## Table of maximum gap near the Fermi level and defect formation energy for copper interstitials

This table gives calculated maximum gap near the Fermi level and defect formation energy for 12 copper interstitials. The calculations used PBE and were run in VASP.

| crystal | crystal structure | defect | max. gap near the Fermi level (eV) | defect formation energy (eV) |
|---|---|---|---|---|
| NaTlO2 | R-3m | Cu interstitial, cell of 29 atoms | 0.282 | 1.96 |
| Si4Ge | Cm | Cu interstitial, cell of 31 atoms | 0.336 | 1.52 |
| PbS | rock salt | Cu interstitial, cell of 33 atoms | 0.360 | 1.26 |
| CuAuO | Cmme | Cu interstitial, cell of 25 atoms | 0.434 | 1.47 |
| AlAs | wurtzite | Cu interstitial, cell of 37 atoms | 0.448 | 1.78 |
| Al2Ga2GeO8 | C2/m | Cu interstitial, cell of 27 atoms | 0.482 | 3.21 |
| ZnSe | wurtzite | Cu interstitial, cell of 37 atoms | 0.968 | 2.50 |
| Ge3N4 | P6_3/m | Cu interstitial, cell of 29 atoms | 1.264 | 3.10 |
| AlGa5N6 | Cm | Cu interstitial, cell of 37 atoms | 1.648 | 5.69 |
| GaAlN2 | P3m1 | Cu interstitial, +2% biaxial strain in the (0001) plane, cell of 33 atoms | 2.110 | 5.71 |
| Si3Ge3N8 | P-6 | Cu interstitial, cell of 29 atoms | 2.216 | 3.77 |
| AlH3 | Pnnm | Cu interstitial, cell of 49 atoms | 2.300 | 2.45 |

As a rule, though with some exceptions, the maximum gap near the Fermi level is larger for crystals whose defect formation energy is higher. The tendency does not hold for the Cu interstitial in NaTlO2 and the Cu interstitial in CuAuO: the Cu interstitial in NaTlO2 has the higher defect formation energy of the two, 1.96 eV against 1.47 eV, but its maximum gap near the Fermi level, 0.282 eV, is smaller than that of the Cu interstitial in CuAuO, 0.434 eV. Separating the 3 crystals that contain gallium from the rest gives mean defect formation energy values of 4.87 eV and 2.20 eV respectively.

Each defect is neutral, and its energy is taken relative to the pure elements with which atoms are exchanged.